# Computed band gap and effective hole mass for crystals that contain aluminium

Below are 7 crystals that contain aluminium. The columns give their band gap and effective hole mass. These values come from PBE calculations in CP2K 2026.2. Before these calculations, the structures had been relaxed with PBEsol. The mean atomic mass is a property of the formula. The calculations do not produce it.

| crystal | band gap (eV) | hole mass (mₑ) | mean atomic mass (u) |
|---|---|---|---|
| ScAlO3 (R3c) | 4.76 | 1.11 | 24 |
| YAl2InO6 (Cm) | 3.02 | 4.03 | 35 |
| Y2Al3GaIn2O12 (R3) | 3.22 | 1.74 | 38 |
| Al5As3P2 (Cm) | 1.52 | 0.29 | 42 |
| AlGaInN3 (Cc) | 1.76 | 0.47 | 42 |
| AlIn3O6 (R3) | 1.82 | 2.49 | 47 |
| Al4GaInAs6 (P3m1) | 0.68 | 0.23 | 62 |

Of all crystals here, YAl2InO6 has the largest effective hole mass. Its value is 4.03 mₑ. The smallest effective hole mass is that of Al4GaInAs6, at 0.23 mₑ. The band gap mostly grows with the effective hole mass. A few crystals may break this pattern. Compare YAl2InO6 with ScAlO3. The effective hole mass is larger for YAl2InO6, at 4.03 mₑ against 1.11 mₑ. The band gap of YAl2InO6, 3.02 eV, is nevertheless smaller than that of ScAlO3, 4.76 eV. The 4 crystals that contain oxygen have a mean effective hole mass of 2.34 mₑ. The remaining crystals average 0.33 mₑ.